**Calculated band gaps for crystals that contain tin**

For 8 crystals that contain tin, we calculated the band gaps with HSE06+D3(BJ), using the unnamed plane-wave code. The results are collected in the following table. Before these calculations, all structures were relaxed with r2SCAN+D3(BJ). The column with the mean atomic mass needs no calculation, since the formula alone determines it.

| crystal | structure | band gap (eV) | mean atomic mass (u) |
|---|---|---|---|
| SnH20Se2C8Cl4 | P2_1/c | 3.698 | 15.28 |
| Sn2O3 | C2/m | 2.040 | 57.08 |
| Nb2Sn3S10 | C2/m | 0.450 | 57.50 |
| HfSnS4 | P-3m1 | 1.903 | 70.91 |
| Pt2Sn3S10 | C2/m | 2.109 | 71.13 |
| Sn4Se7S | Cm | 1.372 | 88.31 |
| SnSe2 | CdI2 type | 1.294 | 92.22 |
| ZrTaSn2Se8 | P2/m | 0.000 | 95.11 |

The band gap and the mean atomic mass tend to move in opposite directions: where the band gap is larger, the mean atomic mass is usually lower. Pt2Sn3S10 and Nb2Sn3S10 go against this tendency. With a band gap of 2.109 eV, Pt2Sn3S10 is above Nb2Sn3S10 (0.450 eV), while the mean atomic mass of Pt2Sn3S10, 71.13 u, is higher than that of Nb2Sn3S10, 57.50 u. Of all crystals here, ZrTaSn2Se8 comes out with the smallest band gap, 0.000 eV. At the other end is SnH20Se2C8Cl4, with 3.698 eV.